This table holds calculated change in volume per atom, distance to the site's neighbours, substitution energy and maximum gap near the Fermi level for 10 point defects in crystals that contain tellurium. The method is r2SCAN, and the program is the unnamed code.

| crystal | crystal structure | defect | change in volume (%) | mean distance to neighbours (Å) | substitution energy (eV) | max. gap near the Fermi level (eV) |
|---|---|---|---|---|---|---|
| Pb5Te3Se2 | R-3m | Na-doped, cell of 30 atoms | -1.25 | 3.122 | -0.546 | 1.07 |
| Sc2Ge2Te4Se | Cm | Sn-doped, cell of 36 atoms | 2.01 | 3.093 | 3.178 | 0.75 |
| Pb6Te2Se3S | P3m1 | Li-doped, cell of 36 atoms | -1.94 | 3.009 | -0.321 | 0.91 |
| HgTe | zinc blende | Se-doped, cell of 32 atoms | -0.12 | 2.985 | 1.514 | 0.29 |
| Cd4Te3Se | Pm | In-doped, cell of 32 atoms | 1.10 | 2.868 | 0.895 | 0.62 |
| Cd3Hg3Te4Se2 | Cm | Al-doped, cell of 24 atoms | -0.19 | 2.663 | -0.214 | 0.27 |
| ZnCdTeSe | Cm | Ga-doped, cell of 24 atoms | 1.60 | 2.661 | 1.134 | 0.56 |
| Ga2Ag2TeS3 | C2 | Sn-doped, cell of 32 atoms | 2.38 | 2.653 | 1.710 | 0.62 |
| Zn2CdTe3 | P6_3mc | Cu-doped, cell of 36 atoms | -0.93 | 2.604 | 1.377 | 1.22 |
| Cs2TeCl6 | Fm-3m | In-doped, cell of 36 atoms | -1.37 | 2.538 | -1.535 | 2.93 |

The change in volume per atom is mostly larger where the substitution energy is higher. Compare Se-doped HgTe with Ga-doped ZnCdTeSe. With 1.514 eV, Se-doped HgTe has the higher substitution energy (against 1.134 eV), yet its change in volume per atom of -0.12 % is smaller than the 1.60 % of Ga-doped ZnCdTeSe. Of all entries, Sn-doped Ga2Ag2TeS3 has the largest change in volume per atom (2.38 %) and Li-doped Pb6Te2Se3S the smallest (-1.94 %). All defects are neutral, with energies referring to atoms exchanged with the pure elements.